Calculated values of formation energy and band gap are reported here for 19 crystals that contain oxygen. All calculations used PBEsol as implemented in GPAW 26.7.0.

```
crystal              formation energy (eV/atom)  band gap (eV)
Hf4Zn3SnO12 (Im-3)                        -2.58          3.530
Lu2VPO8 (I-4m2)                           -3.01          3.083
ZrGeO4 (I-4m2)                            -2.53          3.051
Zr2HfPb3O9 (Cmmm)                         -2.51          2.330
La2S2O (P2_1/c)                           -2.73          2.240
Ca2GeSn3O6 (Cm)                           -1.79          1.546
HfSi2PbO8 (I-4m2)                         -2.48          1.416
Rb2Sn2O3 (R-3m)                           -1.47          0.941
BaSnO3 (R-3c)                             -2.30          0.849
RuSnPb2O6 (C2/m)                          -1.20          0.000
MoSn3O8 (Immm)                            -1.74          0.000
Mo2S3O3 (C2/m)                            -0.97          0.000
CoPtO2 (R-3m)                             -0.89          0.000
AlRuBi2O6 (P4/mmm)                        -1.41          0.000
Ba2Sr2RhIrO8 (Amm2)                       -1.99          0.000
Fe3Co3O8 (R-3m)                           -1.09          0.000
NbV3O8 (C2/m)                             -2.47          0.000
ZrRuPb2O6 (Fm-3m)                         -1.77          0.000
Ni5CuO8 (F-43m)                           -0.83          0.000
```

The highest formation energy in the table belongs to Ni5CuO8 (-0.83 eV/atom), the lowest to Lu2VPO8 (-3.01 eV/atom). A larger band gap mostly goes with a lower formation energy in this table. The tendency does not hold for Rb2Sn2O3 compared with NbV3O8. With band gap values of 0.941 eV and 0.000 eV, their formation energies are -1.47 eV/atom and -2.47 eV/atom, so the formation energy of Rb2Sn2O3 is higher.